**Minimum direct gap and effective electron mass for a set of crystals that contain oxygen**

Listed: minimum direct gap and effective electron mass of 15 crystals that contain oxygen, computed with PBE+U in GPAW. Relaxation of the structures was done earlier, with PBE, a different method. No calculation was needed for the mean atomic mass, which follows directly from the formula.

| crystal | structure | minimum direct gap (eV) | mean atomic mass (u) | electron mass (mₑ) |
|---|---|---|---|---|
| TaNbCu2O6 | R3 | 1.151 | 50 | 0.67 |
| Ta3SbO10 | Pm | 2.323 | 59 | 0.97 |
| TaNbAg2O6 | R3 | 2.072 | 59 | 0.85 |
| CaBe3O4 | Amm2 | 3.734 | 16 | 0.51 |
| ZnBe3O4 | Amm2 | 3.562 | 20 | 0.46 |
| Li3SbAs2O6 | C2/m | 0.683 | 32 | 0.42 |
| AlGaCu2O4 | P-3m1 | 2.604 | 36 | 0.47 |
| TaCuO3 | Cmcm | 2.076 | 58 | 0.99 |
| MgCd2SnO4 | Pmm2 | 1.736 | 54 | 0.62 |
| Cu3AgO2 | R-3m | 0.850 | 55 | 1.30 |
| AlInCu2O4 | P-3m1 | 1.810 | 42 | 0.46 |
| Cs2BiPO4 | C2 | 1.901 | 71 | 1.00 |
| Cs2BiAsO4 | C2 | 2.393 | 77 | 0.88 |
| GaInCu2O4 | P-3m1 | 1.407 | 47 | 0.38 |
| ScAlCu2O4 | P-3m1 | 2.776 | 33 | 0.54 |

The largest minimum direct gap is found for CaBe3O4 (3.734 eV), the smallest for Li3SbAs2O6 (0.683 eV). In this table, the mean atomic mass does not follow the minimum direct gap in any clear way.